For 19 crystals that contain nitrogen, we calculated the density and volume per atom with PET-OMat-S, using UPET 0.3.1. The results are collected in the table that follows. The mean atomic mass in the table is not a result of the calculations. It follows directly from the chemical formula.

\begin{tabular}{lrrrr}
\hline
crystal & structure & density (g/cm³) & volume per atom (Å³) & mean atomic mass (u) \\
\hline
Ba6Na2PN & P-3m1 & 3.093 & 49.12 & 91 \\
Mg3ZnSi4N8 & P1 & 3.492 & 10.78 & 23 \\
Ca2Mn2N & P4/mmm & 3.512 & 19.29 & 41 \\
Al2GaBN4 & Pm & 4.095 & 9.66 & 24 \\
AlInAsN & R3m & 5.037 & 19.02 & 58 \\
MgGa2GeN4 & I-4 & 5.106 & 11.89 & 37 \\
AlGa3In4N8 & P3m1 & 6.100 & 13.74 & 50 \\
VN & NiAs type & 6.178 & 8.73 & 32 \\
GaInN2 & P-3m1 & 6.513 & 13.55 & 53 \\
ZnSnN2 & P-6m2 & 6.633 & 13.27 & 53 \\
Mn3ZnGa2Co2N2 & Fmmm & 7.561 & 11.32 & 52 \\
Zr5Hf2N7 & C2/m & 9.005 & 12.00 & 65 \\
HfNb2CN2 & Imm2 & 9.742 & 11.49 & 67 \\
HfNb2N3 & I4/mmm & 9.903 & 11.36 & 68 \\
TiTaN & P4/nmm & 10.430 & 12.89 & 81 \\
HfW2Mo3N6 & P-3m1 & 12.233 & 10.39 & 77 \\
NbCrW3N5 & P3m1 & 12.465 & 10.21 & 77 \\
Hf4C2N & I-4m2 & 12.802 & 13.93 & 107 \\
Hf2CN & R-3m & 13.122 & 12.12 & 96 \\
\hline
\end{tabular}

The density and the mean atomic mass are broadly linked, in that crystals with a higher density mostly show a higher mean atomic mass. One exception is Mn3ZnGa2Co2N2. Its density of 7.561 g/cm³ is higher than the 3.093 g/cm³ of Ba6Na2PN, but its mean atomic mass, at 52 u, is lower than that of Ba6Na2PN, at 91 u. The atoms of Ba6Na2PN are heavier than those of Mn3ZnGa2Co2N2, yet Ba6Na2PN is still the less dense crystal. This is because its atoms are more spread out, with a volume per atom of 49.12 Å³ against 11.32 Å³. The density ranges from 3.093 g/cm³ for Ba6Na2PN up to 13.122 g/cm³ for Hf2CN.